Data set: density and density of states near the Fermi level of crystals of two elements

For each of 8 crystals of two elements, the file records the density and density of states near the Fermi level as calculated with RPBE using Quantum ESPRESSO.

| crystal | density (g/cm³) | DOS within 0.2 eV of the Fermi level (states/eV per atom) |
|---|---|---|
| ZrNi2 (cubic Laves) | 8.0 | 1.0 |
| IrRu3 (P-6m2) | 14.5 | 0.8 |
| PdSb (P6_3/mmc) | 7.3 | 0.7 |
| P2Te (P6_3/mmc) | 3.9 | 0.6 |
| LuS (rock salt) | 8.7 | 0.4 |
| WC (wurtzite) | 12.7 | 0.3 |
| ZrC (rock salt) | 6.5 | 0.2 |
| HfC (rock salt) | 12.4 | 0.1 |

Within this table, density and density of states near the Fermi level show no clear relationship. Of the crystals listed, HfC has the lowest density of states near the Fermi level (0.1 states/eV per atom) and ZrNi2 the highest (1.0 states/eV per atom).